## Calculated volume per atom, density and formation energy for crystals of space group Cmmm that contain platinum

Here we compare volume per atom, density and formation energy for 12 crystals of space group Cmmm that contain platinum. The values come from calculations with PBEsol, run in VASP 6.6.1. Mean atomic mass needs no calculation. The formula alone gives it.

| crystal | mean atomic mass (u) | volume per atom (Å³) | density (g/cm³) | formation energy (eV/atom) |
|---|---|---|---|---|
| AuPt3 | 195.6 | 15.45 | 21.0 | 0.04 |
| AgPt3 | 173.3 | 15.26 | 18.9 | -0.01 |
| MnCr2Ni2Pt3 | 107.7 | 12.99 | 13.8 | -0.08 |
| CuPt3 | 162.2 | 14.21 | 18.9 | -0.12 |
| Fe7CoPt8 | 125.7 | 13.35 | 15.6 | -0.19 |
| MnFe7Pt8 | 125.4 | 13.48 | 15.4 | -0.21 |
| PtPb3S4 | 118.1 | 23.76 | 8.3 | -0.31 |
| CaCuPt4 | 147.3 | 17.10 | 14.3 | -0.45 |
| LaZn2Pt3 | 142.5 | 17.72 | 13.4 | -0.77 |
| Al6CuPt3Ir2 | 99.6 | 13.78 | 12.0 | -0.83 |
| SrPt3O6 | 76.9 | 12.28 | 10.4 | -1.11 |
| CaPt3O6 | 72.1 | 11.80 | 10.2 | -1.18 |

At the top of the range is AuPt3, with the highest density: 21.0 g/cm³. At the bottom is PtPb3S4, with 8.3 g/cm³. As a rule, a higher mean atomic mass goes with a higher density. Some crystals may not follow it. One exception is PtPb3S4 compared with Al6CuPt3Ir2. The mean atomic mass of PtPb3S4 is higher (118.1 u against 99.6 u). Its density, 8.3 g/cm³, is still lower than the 12.0 g/cm³ of Al6CuPt3Ir2. Although its atoms are heavier, PtPb3S4 is less dense than Al6CuPt3Ir2. The reason lies in the volumes. Each atom in PtPb3S4 takes up 23.76 Å³, each in Al6CuPt3Ir2 only 13.78 Å³. Dividing mean atomic mass by volume per atom gives the density.